Crystals that contain antimony compared by estimated Vickers hardness, transverse speed of sound and bulk modulus

This table covers 9 crystals that contain antimony. The estimated Vickers hardness, transverse speed of sound and bulk modulus shown for each were calculated with PBE, with the unnamed plane-wave code as the code.

| crystal | estimated Vickers hardness (GPa) | transverse speed of sound (km/s) | bulk modulus (GPa) |
|---|---|---|---|
| Al4SbAsP2 (Pm) | 6 | 3.50 | 67.5 |
| AlGa2InSbAs3 (Cm) | 5 | 2.57 | 52.8 |
| AlInSbP (R3m) | 4 | 2.59 | 52.9 |
| Al2In4SbAs3P2 (P1) | 4 | 2.50 | 55.0 |
| AlIn5SbAs3P2 (P1) | 4 | 2.34 | 51.5 |
| AlGa2InSb4 (Cm) | 4 | 2.24 | 43.2 |
| Ga3In2Sb5 (C2) | 4 | 2.13 | 41.2 |
| AlIn3Sb4 (Cm) | 3 | 2.03 | 39.3 |
| In3Sb2As (I-4m2) | 3 | 1.95 | 40.0 |

The highest transverse speed of sound in the table belongs to Al4SbAsP2 (3.50 km/s), and the lowest to In3Sb2As (1.95 km/s). There is a tendency for a higher bulk modulus to come with a higher transverse speed of sound, with some exceptions. One exception is Al2In4SbAs3P2 compared with AlGa2InSbAs3: Al2In4SbAs3P2 has the higher bulk modulus of the two (55.0 GPa against 52.8 GPa), yet its transverse speed of sound is lower (2.50 km/s against 2.57 km/s). Among the 4 crystals that contain phosphorus, the mean transverse speed of sound comes to 2.73 km/s. The other crystals reach a mean of 2.18 km/s.